### Crystals of the CdI2 type: volume per atom, density of states near the Fermi level and lattice parameter c

The table lists the volume per atom, density of states near the Fermi level and lattice parameter c of 7 crystals of the CdI2 type. All values were calculated with PBE in GPAW 26.7.0.

| crystal | volume per atom (Å³) | DOS within 0.2 eV of the Fermi level (states/eV per atom) | c (Å) |
|---|---|---|---|
| V2Mn | 12.4 | 0.75 | 2.604 |
| Ta2C | 14.0 | 0.24 | 4.966 |
| CoRu2 | 13.0 | 1.48 | 6.377 |
| Ti2O | 12.3 | 0.37 | 4.812 |
| LiIn2 | 23.1 | 0.31 | 7.201 |
| Al2In | 20.3 | 0.44 | 7.544 |
| CoSi2 | 12.4 | 0.57 | 5.404 |

The lattice parameter c and the volume per atom tend to go together. A larger lattice parameter c mostly comes with a larger volume per atom. One exception is CoRu2 against Ta2C. CoRu2 has the larger lattice parameter c (6.377 Å against 4.966 Å). Yet its volume per atom is smaller: 13.0 Å³ against 14.0 Å³.